Calculated transverse speed of sound, elastic constant C13 and elastic constant C44 for crystals of space group P-4m2 that contain oxygen

Here we look at 6 crystals of space group P-4m2 that contain oxygen. For each one, the table gives the transverse speed of sound, elastic constant C13 and elastic constant C44, calculated with r2SCAN using the unnamed code.

\begin{tabular}{lrrr}
\hline
crystal & transverse speed of sound (km/s) & C13 (GPa) & C44 (GPa) \\
\hline
Zn2SeO & 2.443 & 79 & 39 \\
Gd2O3 & 2.507 & 58 & 28 \\
Y2O3 & 3.162 & 57 & 27 \\
Lu2O3 & 2.331 & 58 & 25 \\
La2O3 & 2.562 & 54 & 23 \\
Cd2SeO & 1.593 & 62 & 14 \\
\hline
\end{tabular}

As a rule, crystals with a higher transverse speed of sound have a lower elastic constant C13, though the rule does not hold in every case. One exception is given by Zn2SeO and Lu2O3, with values of transverse speed of sound of 2.443 km/s and 2.331 km/s and values of elastic constant C13 of 79 GPa and 58 GPa. Here the crystal with the higher transverse speed of sound, Zn2SeO, has the higher elastic constant C13.